A table of electron affinity, ionisation energy and band gap for films that contain arsenic

Using VASP 6.6.1 with r2SCAN+D3(BJ), the electron affinity, ionisation energy and band gap of 16 films that contain arsenic were calculated, and they are listed in the following table. All structures used here had first been relaxed with PBEsol.

```
crystal           crystal structure                     film  electron affinity (eV)  ionisation energy (eV)  band gap (eV)
AlAs(11-20)                wurtzite                    4.0 Å                   3.642                   5.977          2.335
In3As2N(11-20)                 P3m1                    4.0 Å                   3.721                   5.501          1.780
AlInAsP(11-20)                 P3m1                    8.2 Å                   3.734                   5.716          1.982
Ga3SbAs2(100)                 I-4m2                    4.1 Å                   3.827                   5.015          1.188
Ga3AsP2(110)                 Cmc2_1                   11.4 Å                   3.850                   5.458          1.608
GaInAs2(010)                     Cm                    8.3 Å                   3.857                   5.168          1.311
Ga3In2As5(11-20)                R3m                    8.2 Å                   3.865                   5.187          1.323
Al2BAs2P(010)                     –   11 Å, P at the surface                   3.961                   4.895          0.934
Al2BAs3(010)                      –  11 Å, As at the surface                   4.039                   4.837          0.797
Al2GaSb2As(100)                Imm2                    8.5 Å                   4.094                   5.174          1.080
Al2InSbAs2(010)                Imm2                    8.5 Å                   4.103                   4.889          0.787
InAs(110)               zinc blende                   12.9 Å                   4.192                   5.103          0.911
Al5Sb4As(11-20)                 R3m                    8.6 Å                   4.198                   5.182          0.985
Al3As2P(11-20)                 P3m1                    7.9 Å                   4.279                   5.776          1.496
Ga3AsPN(010)                     Cm                    5.5 Å                   4.529                   5.491          0.962
BiAsTeO2(101)                     –   8 Å, As at the surface                   4.590                   5.538          0.949
```

The ionisation energy and the band gap tend to rise together: a higher ionisation energy usually goes with a larger band gap. An exception is BiAsTeO2(101), whose ionisation energy of 5.538 eV is higher than that of GaInAs2(010) (5.168 eV), while its band gap, 0.949 eV, is smaller than that of GaInAs2(010), 1.311 eV. The highest ionisation energy belongs to AlAs(11-20), at 5.977 eV, while Al2BAs3(010) has the lowest, at 4.837 eV.